# Results for films that contain oxygen: ionisation energy, surface energy and band gap

Listed below are 13 films that contain oxygen together with their ionisation energy, surface energy and band gap. These values were obtained from PBEsol calculations in the unnamed plane-wave code.

| crystal | crystal structure | film | ionisation energy (eV) | surface energy (J/m²) | band gap (eV) |
|---|---|---|---|---|---|
| VTlO3(010) | Pbcm | 21.9 Å | 6.94 | 0.2 | 2.658 |
| SrO2(100) | Cmcm | 5.2 Å | 3.97 | 0.4 | 2.499 |
| KSrCO3F(11-20) | P-6m2 | 10.5 Å | 5.51 | 0.4 | 3.759 |
| Al2In2S5O(100) | C2 | 4.5 Å | 5.83 | 0.5 | 0.719 |
| ZnSnO3(001) | C2/m | 17.6 Å | 7.72 | 0.7 | 1.361 |
| V2O5(100) | Pmmn | 8.8 Å | 7.21 | 0.7 | 1.468 |
| BaSrCa2Sb2O(100) | I4mm | 4.8 Å | 2.45 | 0.7 | 0.785 |
| MgZn4O5(110) | I4/mmm | 4.3 Å | 5.04 | 0.8 | 1.096 |
| CaRu2O6(11-20) | P-31m | 5.2 Å | 4.67 | 0.8 | 0.249 |
| InBiO3(11-20) | R3c | 8.8 Å | 5.82 | 1.0 | 1.957 |
| GaInO3(0001) | R-3 | 14.1 Å | 6.22 | 1.2 | 1.738 |
| ScZnAlO4(11-20) | R3m | 6.4 Å | 6.13 | 1.2 | 3.158 |
| SiO2(100) | Pna2_1 | 10.2 Å | 6.92 | 2.0 | 2.365 |

The band gap and the ionisation energy of these crystals do not appear to be related in any clear way. The highest ionisation energy in the table belongs to ZnSnO3(001) (7.72 eV). The lowest belongs to BaSrCa2Sb2O(100) (2.45 eV). For the 3 crystals in the table that contain strontium, the mean ionisation energy amounts to 3.98 eV. The remaining crystals average 6.25 eV.